# Density, band gap and mean nearest-neighbour distance in crystals of space group P-43m

Listed below are 15 crystals of space group P-43m with their density, band gap and mean nearest-neighbour distance, as computed with LDA in VASP. The mean atomic mass is not a result of the calculations. It follows from the chemical formula.

```
crystal    density (g/cm³)  band gap (eV)  mean nearest-neighbour distance (Å)  mean atomic mass (u)
SiSn7                  5.5            0.0                               2.6975                 107.4
Mg3HgTe4               5.0            1.2                               2.7652                  98.0
Zn4Te3Se               5.8            1.0                               2.5078                  90.4
In4SbP3                5.2            0.0                               2.5760                  84.2
Mg4Te3Se               3.8            2.1                               2.6481                  69.9
Ga3AlAs4               5.0            0.8                               2.4337                  67.0
In4PN3                 6.4            0.0                               2.2138                  66.5
Ca4SiIBr3              2.9            0.4                               2.9083                  61.7
Mg3Pd3P4               4.7            0.0                               2.4323                  51.6
Ga4PN3                 5.6            0.0                               2.0148                  44.0
Mg3Zn3P4               3.5            0.7                               2.4619                  39.3
Mg3As2P4               2.9            0.0                               2.4941                  38.5
GaAl3N4                4.1            3.4                               1.8897                  25.8
Al4PN3                 3.0            0.0                               1.9799                  22.6
Al3BN4                 3.4            3.3                               1.7247                  18.5
```

The 7 crystals that contain phosphorus have a mean band gap of 0.1 eV, the others a mean of 1.5 eV. The values show no systematic dependence of the band gap on the density.